On the mean nearest-neighbour distance, Fermi velocity, density of states near the Fermi level and formation energy of crystals of space group P3m1 that contain bromine

Calculations with PBEsol in VASP 6.6.1 yield the mean nearest-neighbour distance, Fermi velocity, density of states near the Fermi level and formation energy for 10 crystals of space group P3m1 that contain bromine. These values make up the table.

| crystal | mean nearest-neighbour distance (Å) | mean Fermi velocity (×10⁵ m/s) | DOS within 0.2 eV of the Fermi level (states/eV per atom) | formation energy (eV/atom) |
|---|---|---|---|---|
| Cd2AsBr | 2.63 | 4.241 | 0.2 | -0.308 |
| Cd2BiBr | 2.85 | 4.407 | 0.2 | -0.172 |
| Cu2AsBr | 2.32 | 5.423 | 0.3 | -0.009 |
| MnNiAsBr | 2.47 | 2.751 | 0.5 | -0.142 |
| Mn2PBr | 2.32 | 2.090 | 0.6 | 0.035 |
| FeNiPBr | 2.32 | 1.641 | 0.8 | -0.216 |
| AgHgBrCl | 2.64 | 1.575 | 0.9 | -0.226 |
| Ni2BrN | 1.96 | 2.302 | 1.0 | 0.160 |
| Ni2PBr | 2.19 | 2.561 | 1.0 | -0.061 |
| FeNiAsBr | 2.43 | 1.926 | 1.2 | -0.022 |

The mean nearest-neighbour distance ranges from 1.96 Å for Ni2BrN to 2.85 Å for Cd2BiBr. The formation energy and the mean nearest-neighbour distance broadly run in opposite directions. The tendency does not hold for Cd2BiBr and Cd2AsBr. Although the formation energy is higher for Cd2BiBr, at -0.172 eV/atom compared with -0.308 eV/atom, its mean nearest-neighbour distance of 2.85 Å is larger than the 2.63 Å of Cd2AsBr.